Results for arsenic-doped crystals: gap between filled and empty levels and maximum atomic spin moment

Here we collect gap between filled and empty levels and maximum atomic spin moment of 20 arsenic-doped crystals, each value calculated with PBEsol using VASP 6.6.1.

| crystal | crystal structure | defect | gap between filled and empty levels (eV) | max. spin moment of an atom (μB) |
|---|---|---|---|---|
| Mg2ZnSe2S | Cmc2_1 | As-doped, cell of 48 atoms | 0.3 | 0.28 |
| CaFeP2O7 | P-1 | As-doped, cell of 44 atoms | 0.4 | 3.60 |
| Na2Sr2CS | P-6 | As-doped, cell of 36 atoms | 0.0 | 0.14 |
| GaInSeS | – | As-doped, sheet, cell of 36 atoms | 0.2 | 0.21 |
| Al2SeS | – | As-doped, sheet, cell of 32 atoms | 0.3 | 0.22 |
| Cr2CdSe4 | spinel | As-doped, cell of 28 atoms | 0.0 | 2.94 |
| Li3NbS4 | P-43m | As-doped, cell of 32 atoms | 0.0 | 0.29 |
| GaS | – | As-doped, sheet, cell of 36 atoms | 0.2 | 0.21 |
| HfGeO4 | P6_3mc | As-doped, cell of 36 atoms | 1.2 | 0.37 |
| C | – | As-doped, sheet, cell of 32 atoms | 0.0 | 0.08 |
| SrO | rock salt | As-doped, cell of 32 atoms | 0.0 | 0.31 |
| Ba2TiSnO6 | Amm2 | As-doped, cell of 30 atoms | 0.0 | 0.35 |
| FeSi | P2_13 | As-doped, cell of 32 atoms | 0.0 | 0.09 |
| Y2O3 | Ia-3 | As-doped, cell of 40 atoms | 0.5 | 0.24 |
| Ba2ZrTiO6 | P4mm | As-doped, cell of 40 atoms | 0.0 | 0.33 |
| K2Se3 | Cc | As-doped, cell of 30 atoms | 0.2 | 0.23 |
| BaS | rock salt | As-doped, cell of 32 atoms | 0.0 | 0.30 |
| KTaO3 | cubic perovskite | As-doped, cell of 40 atoms | 0.0 | 0.36 |
| ZnGa2S4 | P-42m | As-doped, cell of 28 atoms | 0.3 | 0.31 |
| TiZnO3 | R3c | As-doped, cell of 40 atoms | 0.3 | 0.30 |

For the maximum atomic spin moment, As-doped CaFeP2O7 leads the table with 3.60 μB, and As-doped C comes last with 0.08 μB. The gap between filled and empty levels does not follow the maximum atomic spin moment in any clear way here.